Table of maximum shift of a host atom and outward shift of the neighbours: antimony vacancies in crystals that contain antimony

The table below lists the maximum shift of a host atom and outward shift of the neighbours of 8 antimony vacancies in crystals that contain antimony, as calculated with PBEsol in the unnamed code.

```
crystal      crystal structure                                                                                         defect  max. shift of a host atom (Å)  mean outward shift of neighbours (Å)
NbSbO4                  Pna2_1                                                                   Sb vacancy, cell of 47 atoms                           1.02                                 0.221
Al4Ga2Sb5As               P3m1                                                     Sb vacancy (site 2 of 5), cell of 35 atoms                           0.81                                -0.556
Al4GaSb5                  Imm2                                           Sb vacancy (next to 3 Al and 1 Ga), cell of 49 atoms                           0.77                                -0.561
Al3Ga4Sb7                   Cm                                                     Sb vacancy (site 4 of 7), cell of 41 atoms                           0.77                                -0.432
AlGa2InSb4                Pmm2  Sb vacancy (next to 2 Ga and 2 In), −1.6% biaxial strain in the (001) plane, cell of 31 atoms                           0.75                                -0.221
Ga3SbAs2                  P3m1                                                     Sb vacancy (site 1 of 2), cell of 47 atoms                           0.66                                -0.434
SrSb2O6                  P-31m                                                                   Sb vacancy, cell of 26 atoms                           0.26                                 0.176
YPtSb             half-Heusler                                                                   Sb vacancy, cell of 23 atoms                           0.12                                 0.122
```

The largest maximum shift of a host atom in the table belongs to the Sb vacancy in NbSbO4, at 1.02 Å, and the smallest to the Sb vacancy in YPtSb, at 0.12 Å. Knowing the maximum shift of a host atom of a crystal in this table tells us little about its outward shift of the neighbours. The mean maximum shift of a host atom is 0.75 Å for the 5 crystals that contain gallium and 0.47 Å for the rest of the table.